Calculations with LDA in Quantum ESPRESSO 7.5 gave effective hole mass, effective electron mass and band gap for 11 crystals that contain sulfur, as tabulated below. Structural relaxation was done separately, with PBE+D3(BJ), before these runs.

```
crystal            hole mass (mₑ)  electron mass (mₑ)  band gap (eV)
SiS2 (Ibam)                  1.45                0.87           2.41
MoS2 (P6_3/mmc)              0.70                0.56           0.69
MoSeS (P6_3mc)               0.78                0.53           0.62
Al4Te2SeS (P3)               0.33                0.52           0.74
Al4Te2SeS (P31m)             0.34                0.51           0.74
WS2 (P6_3/mmc)               0.63                0.48           0.81
WSeS (P6_3mc)                0.71                0.46           0.75
Al4TeSe2S (R3m)              0.30                0.42           0.62
Sn3Se4S2 (R3)                0.60                0.28           0.44
MgAl2Se2S2 (R-3m)            0.91                0.19           2.07
Ga4TeSe2S (R3m)              0.30                0.09           0.36
```

Averaged over the 4 crystals that contain tellurium, effective hole mass is 0.32 mₑ. Over the other crystals it is 0.83 mₑ. In most pairs of crystals, the one with the larger band gap also has the larger effective hole mass. Al4Te2SeS (P3) and MoSeS run against this tendency. Al4Te2SeS (P3) has the larger band gap, 0.74 eV against 0.62 eV, yet its effective hole mass is smaller: 0.33 mₑ against 0.78 mₑ.